**Table of crystals of three elements with band gap and effective electron mass**

Below are 15 crystals of three elements with their band gap and effective electron mass. All values are calculated: PBEsol+D3(BJ), run in GPAW. Before computing the values, I relaxed the structures with PBE.

<table>
<tr><th>crystal</th><th>structure</th><th>band gap (eV)</th><th>electron mass (mₑ)</th></tr>
<tr><td>Ge2SnO6</td><td>C222</td><td>2.29</td><td>0.50</td></tr>
<tr><td>SrMg2P2</td><td>P-3m1</td><td>1.38</td><td>0.38</td></tr>
<tr><td>MgSiAs2</td><td>Pna2_1</td><td>1.34</td><td>0.37</td></tr>
<tr><td>SrMg2As2</td><td>P-3m1</td><td>1.29</td><td>0.35</td></tr>
<tr><td>Cs6I4O</td><td>R-3c</td><td>1.85</td><td>0.35</td></tr>
<tr><td>SrMg2Sb2</td><td>P-3m1</td><td>0.97</td><td>0.30</td></tr>
<tr><td>Na2ZnO2</td><td>Ibam</td><td>1.35</td><td>0.29</td></tr>
<tr><td>Al2InN3</td><td>Imm2</td><td>1.60</td><td>0.22</td></tr>
<tr><td>In2TeSe</td><td>Pmn2_1</td><td>0.59</td><td>0.19</td></tr>
<tr><td>AlGa5N6</td><td>Cm</td><td>2.09</td><td>0.18</td></tr>
<tr><td>Ag2ICl</td><td>R-3m</td><td>0.47</td><td>0.18</td></tr>
<tr><td>Mg2PbO4</td><td>spinel</td><td>0.49</td><td>0.10</td></tr>
<tr><td>GaAl3As4</td><td>Pm</td><td>1.00</td><td>0.10</td></tr>
<tr><td>Ga2AsP</td><td>Cm</td><td>0.80</td><td>0.05</td></tr>
<tr><td>SrMg2Bi2</td><td>P-3m1</td><td>0.44</td><td>0.03</td></tr>
</table>

The effective electron mass ranges from 0.03 mₑ for SrMg2Bi2 to 0.50 mₑ for Ge2SnO6. The effective electron mass and the band gap tend to rise together in this table.

Compare SrMg2As2 and AlGa5N6. The effective electron mass of SrMg2As2 is larger (0.35 mₑ against 0.18 mₑ), but its band gap, 1.29 eV, is smaller than that of AlGa5N6, 2.09 eV. I split the table: 3 crystals contain gallium, with a mean effective electron mass of 0.11 mₑ. The rest have a mean of 0.27 mₑ. The effective electron mass decreases steadily along SrMg2P2 0.38 mₑ, SrMg2As2 0.35 mₑ, SrMg2Sb2 0.30 mₑ, SrMg2Bi2 0.03 mₑ, where only one element changes, down its group. Band gaps calculated with PBEsol+D3(BJ) are usually smaller than measured ones.